## Crystals that contain caesium: density and effective electron mass

We calculated the density and effective electron mass of 8 crystals that contain caesium with optB88-vdW, using CP2K 2026.2, and collected the results in the table.

| crystal | structure | density (g/cm³) | electron mass (mₑ) |
|---|---|---|---|
| CsBr | CsCl type | 4.380 | 0.304 |
| CsHgF3 | cubic perovskite | 6.473 | 0.326 |
| Cs2SnBr5Cl | I4mm | 4.308 | 0.326 |
| CsCl | CsCl type | 3.942 | 0.339 |
| Cs2PtBr3F3 | Fmm2 | 5.034 | 0.604 |
| CsLi3F4 | Pm-3m | 2.734 | 0.616 |
| Cs2NaLaCl6 | Fm-3m | 3.237 | 1.779 |
| Cs2NaYCl6 | Fm-3m | 3.218 | 2.076 |

As a rule, the larger the effective electron mass, the lower the density, though not without exceptions. Not every pair follows this. For Cs2PtBr3F3 and Cs2SnBr5Cl the effective electron mass is 0.604 mₑ and 0.326 mₑ, and the density is 5.034 g/cm³ and 4.308 g/cm³, so Cs2PtBr3F3 has the larger effective electron mass but the higher density. Compare Cs2PtBr3F3 and CsLi3F4: the effective electron mass is almost equal (0.604 mₑ against 0.616 mₑ), while the density is 5.034 g/cm³ against 2.734 g/cm³. Start with the extremes: the density is highest for CsHgF3, at 6.473 g/cm³, and lowest for CsLi3F4, at 2.734 g/cm³.